# Elemental crystals: density and volume per atom

For 10 elemental crystals we have calculated the density and volume per atom with LDA, and the runs were done in VASP 6.6.1. The results are tabulated below.

\begin{tabular}{lrr}
\hline
crystal & density (g/cm³) & volume per atom (Å³) \\
\hline
Ta (P-42\_1m) & 16.99 & 17.7 \\
Hg (Pm-3m) & 13.71 & 24.3 \\
Pd (fcc) & 12.47 & 14.2 \\
Pb (diamond) & 8.63 & 39.9 \\
Co (Pm-3m) & 8.59 & 11.4 \\
Sb (R-3m) & 6.88 & 29.4 \\
V (P6/mmm) & 6.63 & 12.8 \\
Ti (fcc) & 4.96 & 16.0 \\
B (P4/mmm) & 2.19 & 8.2 \\
Na (fcc) & 1.13 & 33.7 \\
\hline
\end{tabular}

The largest volume per atom in the table belongs to Pb (39.9 Å³), and the smallest to B (8.2 Å³). As far as this table goes, knowing the volume per atom of a crystal tells one little about its density. Density = mean atomic mass / volume per atom. Taking mass in u and volume in Å³, the factor 1.6605 gives g/cm³.